### Volumes per atom for crystals that contain cobalt

This memo covers 12 crystals that contain cobalt. Their volumes per atom were calculated with VASP using PBE+U, and the results are tabulated below. Unlike the other columns, the mean atomic mass is fixed by the formula and not calculated.

\begin{tabular}{lrr}
\hline
crystal & volume per atom (Å³) & mean atomic mass (u) \\
\hline
K3Na11Co2O9 (P3) & 15.9 & 25 \\
Ca2VCoO6 (Cm) & 12.2 & 29 \\
MgV2Co2O8 (C2/m) & 11.4 & 29 \\
CoNiF5 (C2/c) & 12.5 & 30 \\
V2FeCoO6 (P-1) & 11.7 & 31 \\
V2MnCoP2 (R3m) & 12.9 & 46 \\
Sr3CoIrO6 (C2/c) & 13.9 & 55 \\
Co2Hg2OF6 (I4\_1/amd) & 13.6 & 59 \\
Ba2CoO3 (C2/c) & 17.7 & 64 \\
Gd2Ga9Co3 (Cmcm) & 16.1 & 80 \\
Eu2TbCo3Pb (Cmcm) & 23.2 & 121 \\
Gd3CoCu3Au2 (R-3) & 19.8 & 124 \\
\hline
\end{tabular}

The largest volume per atom belongs to Eu2TbCo3Pb (23.2 Å³) and the smallest to MgV2Co2O8 (11.4 Å³). A larger volume per atom tends to go with a higher mean atomic mass, although not in every case. K3Na11Co2O9 and V2FeCoO6 are an exception: the volume per atom of K3Na11Co2O9 is larger (15.9 Å³ against 11.7 Å³), but its mean atomic mass of 25 u is lower than that of V2FeCoO6 (31 u). Splitting the table, the 4 crystals that contain vanadium give a mean volume per atom of 12.1 Å³ and the others 16.6 Å³. K3Na11Co2O9 and Gd2Ga9Co3 are almost level on volume per atom, at 15.9 Å³ and 16.1 Å³, yet the mean atomic mass is 25 u for the one and 80 u for the other.